## Calculated values: change in volume per atom, maximum gap near the Fermi level and distance to the site's neighbours of point defects in crystals that contain germanium

Calculation setup: PBEsol, code Quantum ESPRESSO. The table gives change in volume per atom, maximum gap near the Fermi level and distance to the site's neighbours for 9 point defects in crystals that contain germanium.

```
crystal	crystal structure	defect	change in volume (%)	max. gap near the Fermi level (eV)	mean distance to neighbours (Å)
Si3GeO8	Immm	Al-doped, cell of 36 atoms	1.179	3.9	1.86
HfTi2GeO8	P3	12.5% N	3.210	2.6	1.95
In2Ge2O7	C2/m	H-doped, cell of 33 atoms	0.890	2.3	1.58
Ge3N4	I-43d	8.33% In	3.199	1.6	2.07
HfGe2SnO8	I-4	12.5% F	7.178	1.5	2.08
Hf3Ge3N8	R3	S-doped, cell of 28 atoms	5.022	1.4	2.41
GeO2	P4_2/mnm	P-doped, −2% biaxial strain in the (001) plane, cell of 24 atoms	4.729	0.3	2.19
Si5Ge	P2/m	As-doped, cell of 24 atoms	-0.330	0.2	2.45
Si2GeSn3N8	Pm	6.25% C	1.009	0.2	2.01
```

Splitting the table, the 5 crystals that contain oxygen average 2.1 eV in maximum gap near the Fermi level, against 0.8 eV for all others. There is an inverse tendency between maximum gap near the Fermi level and distance to the site's neighbours. Where the maximum gap near the Fermi level is larger, the distance to the site's neighbours is mostly smaller. The tendency breaks for S-doped Hf3Ge3N8 and Si2GeSn3N8 with 6.25% C. Although the maximum gap near the Fermi level of S-doped Hf3Ge3N8 (1.4 eV) is larger than that of Si2GeSn3N8 with 6.25% C (0.2 eV), the distance to the site's neighbours of S-doped Hf3Ge3N8 (2.41 Å) is larger than that of Si2GeSn3N8 with 6.25% C (2.01 Å).